The table below lists the Fermi velocity and formation energy of 8 crystals of space group P4mm, all calculated with PBEsol in Quantum ESPRESSO.

```
crystal,mean Fermi velocity (×10⁵ m/s),formation energy (eV/atom)
NiCu2Ag,5.172,0.1149
TaAlCoRu,2.950,-0.4790
Ta2CuRu,3.940,-0.1114
CoCuAg2,2.936,0.2412
Nb2CuRu,3.452,-0.0272
ScZrMnCo,2.666,-0.1559
NiIrSi2,4.342,-0.5530
TiAlCu2,3.633,-0.2082
```

Whatever the formation energy, the Fermi velocity seems to go its own way in this table. On average, the formation energy is 0.0019 eV/atom for the 5 crystals that contain copper and -0.3960 eV/atom for the others.